Table of maximum shift of a host atom, outward shift of the neighbours, defect formation energy and density of states near the Fermi level for point defects in crystals that contain tungsten

In this experiment 9 point defects in crystals that contain tungsten were calculated with r2SCAN in the unnamed plane-wave code, and their maximum shift of a host atom, outward shift of the neighbours, defect formation energy and density of states near the Fermi level are set out below.

| crystal | crystal structure | defect | max. shift of a host atom (Å) | mean outward shift of neighbours (Å) | defect formation energy (eV) | DOS within 0.4 eV of the Fermi level (states/eV per atom) |
|---|---|---|---|---|---|---|
| Nb4WMo5 | P4/mmm | Mo vacancy (site 1 of 3), cell of 39 atoms | 0.023 | −0.018 | 3.07 | 0.648 |
| TaW2 | Fmmm | Ta-on-W antisite, cell of 36 atoms | 0.024 | 0.012 | 0.25 | 0.497 |
| Ta3W4 | R3 | W-on-Ta antisite, cell of 35 atoms | 0.028 | −0.011 | −0.31 | 0.544 |
| Ti4Al2WC3 | R3m | Al-on-W antisite, cell of 40 atoms | 0.041 | −0.005 | 1.03 | 0.338 |
| WN | P6_3/mmc | N vacancy, cell of 31 atoms | 0.045 | −0.041 | 0.75 | 0.331 |
| Ti3Al2W3C4 | P-3m1 | Ti vacancy (6-fold site), cell of 47 atoms | 0.051 | 0.028 | 5.85 | 0.360 |
| TaWC | P3m1 | W vacancy, cell of 26 atoms | 0.097 | 0.071 | 3.06 | 0.342 |
| WSnO4 | I4_1md | Sn vacancy, cell of 23 atoms | 0.220 | 0.125 | −0.43 | 0.366 |
| IrWO4 | I4_1md | W vacancy, cell of 23 atoms | 0.379 | 0.209 | 3.39 | 0.341 |

On the whole, the outward shift of the neighbours is larger where the maximum shift of a host atom is larger. An exception is the N vacancy in WN: its maximum shift of a host atom is larger than that of the Ta-on-W antisite in TaW2 (0.045 Å against 0.024 Å), yet its outward shift of the neighbours is smaller (−0.041 Å against 0.012 Å). Of the crystals in the table, the W vacancy in IrWO4 has the largest outward shift of the neighbours, at 0.209 Å, and the N vacancy in WN the smallest, at −0.041 Å. The defects considered carry no charge. Their energies are stated for atoms exchanged with the pure elements.